### Computed minimum direct gaps for crystals that contain oxygen

The table lists the minimum direct gaps of 9 crystals that contain oxygen, calculated with RPBE in ABINIT 10.8.3. All calculations use structures relaxed beforehand with PBE. We take the mean atomic mass from the formula, not from the calculations.

```
crystal           structure  mean atomic mass (u)  minimum direct gap (eV)
SiSn3O8                Cmmm                    43                      1.0
YAlO3      cubic perovskite                    33                      3.5
ScGaCu2O4             P-3m1                    38                      1.4
ScTaO4                P-4m2                    48                      3.0
Sr2ZrHfO6            P4/mmm                    54                      3.8
Si2GeO6                  C2                    25                      5.0
HfGeO4                 Cmmm                    53                      1.6
BaSrZr2O6            P4/mmm                    50                      3.6
Cs2HgO2              I4/mmm                   100                      2.3
```

The minimum direct gap ranges from 1.0 eV for SiSn3O8 to 5.0 eV for Si2GeO6. Across these crystals, knowing the minimum direct gap tells little about the mean atomic mass.